# Densities of states near the Fermi level in crystals of the Cu3Au type, computed values

Here you find calculated densities of states near the Fermi level for 11 crystals of the Cu3Au type. The method is PBE, and the program is Elk 10.4.9. The column with mean atomic mass is not a result of the calculations. It follows directly from the formula.

| crystal | mean atomic mass (u) | DOS within 0.2 eV of the Fermi level (states/eV per atom) |
|---|---|---|
| NbZn3 | 72 | 0.360 |
| ScGa3 | 64 | 0.437 |
| GaPt3 | 164 | 0.678 |
| MgPd3 | 86 | 1.001 |
| InCd3 | 113 | 0.366 |
| NiW3 | 153 | 0.800 |
| Ti3Nb | 59 | 1.599 |
| AlPt3 | 153 | 0.698 |
| CuPt3 | 162 | 0.856 |
| ScIn3 | 97 | 0.498 |
| La3Tl | 155 | 1.494 |

Ti3Nb has the highest density of states near the Fermi level in the table, with 1.599 states/eV per atom. NbZn3 has the lowest density of states near the Fermi level, with 0.360 states/eV per atom. Plot mean atomic mass against density of states near the Fermi level for these crystals. The points show no clear pattern.